Lattice parameters c of crystals of the AlB2 type

For 7 crystals of the AlB2 type, we calculate the lattice parameters c with r2SCAN, running the calculations in the unnamed code, and collect the results in the table below. We take the mean atomic mass straight from each formula rather than from the calculations.

```
crystal  c (Å)  mean atomic mass (u)
ZrB2      3.55                  37.6
MgB2      3.49                  15.3
NbB2      3.32                  38.2
TiB2      3.22                  23.2
ScB2      3.52                  22.2
HfB2      3.48                  66.7
ErSi2     3.91                  74.5
```

This set of crystals reveals no clear connection between the lattice parameter c and the mean atomic mass. MgB2 and HfB2 have nearly the same lattice parameter c, 3.49 Å and 3.48 Å, but clearly different mean atomic masses, 15.3 u and 66.7 u.